### Computed density, mean nearest-neighbour distance, formation energy and density of states near the Fermi level in crystals that contain aluminium

Shown below are 11 crystals that contain aluminium with their density, mean nearest-neighbour distance, formation energy and density of states near the Fermi level. All values were calculated with rVV10 using the unnamed code.

\begin{tabular}{lrrrrr}
\hline
crystal & structure & density (g/cm³) & mean nearest-neighbour distance (Å) & formation energy (eV/atom) & DOS within 0.2 eV of the Fermi level (states/eV per atom) \\
\hline
AlAuBr4 & R-3m & 5.686 & 2.77 & -0.596 & 1.0 \\
Al4BiSb3 & I4mm & 4.952 & 2.81 & 0.022 & 0.2 \\
AlInP2 & P4/mmm & 4.337 & 2.69 & -0.058 & 0.5 \\
Al2Ru & CdI2 type & 5.652 & 2.58 & -0.284 & 0.6 \\
Al2Ge2S5 & P-3m1 & 3.365 & 2.55 & -0.769 & 0.0 \\
AlBAs2 & P3m1 & 4.327 & 2.24 & 0.236 & 0.3 \\
Zr2AlRh4Pb & R-3m & 9.824 & 2.68 & -0.710 & 0.7 \\
AlBPN & P3m1 & 2.698 & 1.92 & -0.079 & 0.2 \\
AlBP2 & P3m1 & 2.678 & 2.13 & 0.002 & 0.3 \\
AlInTe2Se & R3m & 5.548 & 2.83 & -0.329 & 0.3 \\
AlCu & NiAs type & 4.792 & 2.52 & -0.038 & 0.4 \\
\hline
\end{tabular}

As a rule, the crystals with the larger mean nearest-neighbour distance are also those whose density is higher. The trend does not hold everywhere. Compared with Zr2AlRh4Pb, Al4BiSb3 has a larger mean nearest-neighbour distance (2.81 Å against 2.68 Å), but its density is lower (4.952 g/cm³ against 9.824 g/cm³). For AlInP2 the mean nearest-neighbour distance is 2.69 Å and for Zr2AlRh4Pb it is 2.68 Å, almost the same. Their density, at 4.337 g/cm³ and 9.824 g/cm³, is clearly different.